# Calculated mean nearest-neighbour distance and density of crystals of space group P6_3/mmc

Below are 10 crystals of space group P6_3/mmc. Their mean nearest-neighbour distance and density were calculated with GFN1-xTB. The program was tblite 0.8.0. Note the difference between the columns. The mean atomic mass follows from the formula, not from the calculations.

| crystal | mean nearest-neighbour distance (Å) | mean atomic mass (u) | density (g/cm³) |
|---|---|---|---|
| SiGe2 | 2.671 | 58 | 5.4 |
| W3MoSe8 | 2.526 | 107 | 9.3 |
| CuBr | 2.453 | 72 | 5.3 |
| NbW3S8 | 2.411 | 75 | 7.4 |
| AlP | 2.411 | 29 | 2.3 |
| Co2Si | 2.327 | 49 | 7.4 |
| NiSi | 2.322 | 43 | 4.4 |
| TiN | 2.105 | 31 | 5.2 |
| VC | 1.952 | 31 | 5.1 |
| BN | 1.446 | 12 | 2.2 |

- The mean nearest-neighbour distance ranges from 1.446 Å for BN to 2.671 Å for SiGe2.
- As a rule, a higher mean atomic mass goes with a larger mean nearest-neighbour distance in this table.
- Compare NiSi with AlP. NiSi has a mean atomic mass of 43 u, AlP one of 29 u. Still, NiSi has a smaller mean nearest-neighbour distance, with 2.322 Å against 2.411 Å.